### Change in volume per atom and distance to the site's neighbours of selenium-doped crystals, calculated

We calculated change in volume per atom and distance to the site's neighbours for 15 selenium-doped crystals. The runs used PET-OMAD-S in UPET. Results are in the table.

\begin{tabular}{lrrrr}
\hline
crystal & crystal structure & defect & change in volume (\%) & mean distance to neighbours (Å) \\
\hline
Al2GaSb3 & Imm2 & Se-doped, cell of 30 atoms & -1.14 & 2.61 \\
In3SbAs2 & Pm & Se-doped, cell of 24 atoms & -0.88 & 2.77 \\
Al5AsP4 & R3m & Se-doped, cell of 40 atoms & -0.10 & 2.52 \\
Ca2AsCl & P3m1 & Se-doped, cell of 36 atoms & 0.31 & 2.85 \\
In2AsP & P3m1 & Se-doped, cell of 36 atoms & 0.37 & 2.73 \\
CdAs2 & I4\_122 & Se-doped, cell of 24 atoms & 0.58 & 2.67 \\
PbS & rock salt & Se-doped, cell of 32 atoms & 0.65 & 3.01 \\
CdHgS2 & P3m1 & Se-doped, cell of 36 atoms & 0.71 & 2.63 \\
In4As3P & P-42m & Se-doped, +1.6\% biaxial strain in the (001) plane, cell of 32 atoms & 0.86 & 2.77 \\
Ga3SbAs2 & P3m1 & Se-doped, cell of 24 atoms & 0.93 & 2.59 \\
GaP & zinc blende & Se-doped, cell of 32 atoms & 1.01 & 2.52 \\
NaMgAs & P4/nmm & Se-doped, cell of 24 atoms & 1.13 & 3.08 \\
GaInSbAs & R3m & Se-doped, cell of 28 atoms & 1.18 & 2.72 \\
In2PTe & R-3m & Se-doped, cell of 28 atoms & 1.26 & 2.89 \\
Ga2In2AsP3 & R3m & Se-doped, cell of 32 atoms & 1.40 & 2.64 \\
\hline
\end{tabular}

Knowing the change in volume per atom of a crystal in this table does not help predict its distance to the site's neighbours. Mean change in volume per atom: 0.02 % for the 4 crystals that contain antimony, 0.74 % for the rest.